We compute the formation energy, mean nearest-neighbour distance and density of 12 crystals that contain rhenium with PET-OMAD-S, using UPET, and collect the results in the table below. We derive the mean atomic mass from each formula, independently of the calculations.

```
crystal             formation energy (eV/atom)  mean nearest-neighbour distance (Å)  mean atomic mass (u)  density (g/cm³)
BaCaRe2H18 (P-3m1)                     -0.3090                               1.7736                  25.8              4.8
TiVRe (Imma)                           -0.2419                               2.6490                  95.0             10.5
Re2B (I4/mcm)                          -0.1841                               2.3244                 127.7             18.6
ScTa2NbRe2 (Cm)                        -0.1049                               2.7718                 145.4             13.7
OsRe7 (P-6m2)                          -0.0175                               2.7195                 186.7             21.4
ReW3 (P2/m)                             0.0394                               2.7126                 184.4             19.9
ReP2 (P6_3/mmc)                         0.1004                               2.3778                  82.7              9.0
NbRe5 (Cmmm)                            0.1394                               2.6677                 170.7             18.8
ReMo (P3m1)                             0.2140                               2.7270                 141.1             15.5
MgReAs2 (R3m)                           0.3677                               2.4207                  90.1              6.4
Re3Bi2S3 (P-62m)                        0.4803                               2.4719                 134.1             11.7
Re2Pb (I4/mmm)                          0.5992                               2.7123                 193.2             17.8
```

The density and the mean atomic mass follow a common trend: where the density is higher, the mean atomic mass is usually higher too. One exception is Re2B: its density is higher than that of ScTa2NbRe2 (18.6 g/cm³ against 13.7 g/cm³), yet its mean atomic mass is lower (127.7 u against 145.4 u). Density is the mean atomic mass divided by the volume per atom. In ScTa2NbRe2 each atom occupies 17.6 Å³, against 11.4 Å³ in Re2B, and this more than compensates for the heavier atoms, so ScTa2NbRe2 is the less dense crystal. The density ranges from 4.8 g/cm³ for BaCaRe2H18 to 21.4 g/cm³ for OsRe7.